Below are the maximum atomic spin moment and band gap of 8 crystals that contain chromium. They were calculated with GPAW, using rSCAN. All structures used here had been relaxed beforehand with PBE. The mean atomic mass required no calculation. It was determined from the formula of each crystal.

```
crystal,structure,max. spin moment of an atom (μB),band gap (eV),mean atomic mass (u)
TiCr2Ge6,C222,2.2,0.000,65.29
Hf2CrN3,P-3m1,2.3,0.000,75.17
Cr2AsP,P-6m2,2.6,0.000,52.47
K6CrRhF12,R-3m,2.7,2.694,30.87
K6CrIrF12,R-3m,2.7,2.933,35.34
Cr4InCuS8,F-43m,2.8,0.355,45.92
Cr2F5,C2/c,3.5,0.636,28.43
CrFe3O6,R3,3.9,0.921,31.55
```

Mean atomic mass and band gap tended to move in opposite directions: where the mean atomic mass was higher, the band gap was mostly smaller. K6CrIrF12 was an exception when compared with Cr2F5. Its mean atomic mass was higher, 35.34 u against 28.43 u, and yet its band gap was larger, 2.933 eV against 0.636 eV. Averaged over the 3 crystals that contain fluorine, the band gap was 2.088 eV. For the remaining crystals the mean was 0.255 eV.